## Fermi velocity and density of states near the Fermi level for a set of crystals of four elements

This table covers 15 crystals of four elements. The Fermi velocity and density of states near the Fermi level shown for each were calculated with LDA, with Elk 10.4.9 as the code. Before these calculations, all structures were relaxed with PBEsol.

```
crystal,mean Fermi velocity (×10⁵ m/s),DOS within 0.2 eV of the Fermi level (states/eV per atom)
LiMgPtSn (F-43m),9.7,0.27
HfTaCN (P4/mmm),9.0,0.31
AlBSbP (P3m1),8.7,0.35
ZrHfCN (P4/mmm),8.5,0.24
SnGeSiC (Pmm2),8.2,0.27
LiMgAuSn (F-43m),8.1,0.18
AlBSbAs (P3m1),5.3,0.26
ZrAlCN (P4/mmm),5.2,0.25
MnNiAuGe (F-43m),4.8,0.59
TaAlCoIr (P4mm),4.5,0.61
HfWCN (P3m1),3.7,0.36
HfMoCN (P3m1),3.6,0.35
HfCrCN (P3m1),3.1,0.41
NbAlCoRu (P4mm),2.9,0.71
MnCoNiGe (F-43m),2.8,0.96
```

The density of states near the Fermi level and the Fermi velocity mostly move in opposite directions here. A crystal with a higher density of states near the Fermi level usually has a lower Fermi velocity. The trend does not hold for AlBSbP and ZrAlCN. The density of states near the Fermi level is 0.35 states/eV per atom for AlBSbP and 0.25 states/eV per atom for ZrAlCN, while the Fermi velocity is 8.7 ×10⁵ m/s for AlBSbP, which is higher than the 5.2 ×10⁵ m/s of ZrAlCN. The 3 crystals that contain cobalt have a mean density of states near the Fermi level of 0.76 states/eV per atom, compared with 0.32 states/eV per atom for the others.